HSE03 calculations in VASP gave the band gap and maximum atomic spin moment listed here for 15 crystals that contain manganese. Before these calculations, the crystal structures had been relaxed with PBEsol. The mean atomic mass is not a calculated result but follows from the formula.

| crystal | structure | band gap (eV) | max. spin moment of an atom (μB) | mean atomic mass (u) |
|---|---|---|---|---|
| Li2MnO2 | P-3m1 | 3.6 | 4.538 | 20.2 |
| Li2MnF6 | P-31c | 5.0 | 2.879 | 20.3 |
| Li2MnF6 | P4_2/mnm | 4.7 | 2.879 | 20.3 |
| Li2MnF6 | P-3m1 | 4.6 | 2.900 | 20.3 |
| KMnF3 | cubic perovskite | 3.5 | 4.650 | 30.2 |
| VMnCuO4 | Cmcm | 1.7 | 4.477 | 33.3 |
| SrMnO3 | C222_1 | 2.6 | 2.910 | 38.1 |
| SrMnO3 | P6_3/mmc | 2.3 | 2.898 | 38.1 |
| Mn2Cd2O7 | Fd-3m | 0.0 | 2.942 | 40.6 |
| Cs2MnCl6 | Fm-3m | 2.0 | 3.238 | 59.3 |
| MnCdAu2Cl6 | R3 | 2.7 | 4.542 | 77.4 |
| MnIn2SnTe4 | I-42m | 0.0 | 4.398 | 114.2 |
| MnIn2PbTe4 | I-42m | 0.0 | 4.396 | 125.3 |
| MnHgTe2 | Pmmm | 0.0 | 4.453 | 127.7 |
| MnCdBi2 | P4/nmm | 0.0 | 4.209 | 146.3 |

Where the band gap is larger, the mean atomic mass is usually lower. MnCdAu2Cl6 and VMnCuO4 are an exception. With 2.7 eV against 1.7 eV, MnCdAu2Cl6 has the larger band gap, yet its mean atomic mass of 77.4 u is higher than the 33.3 u of VMnCuO4.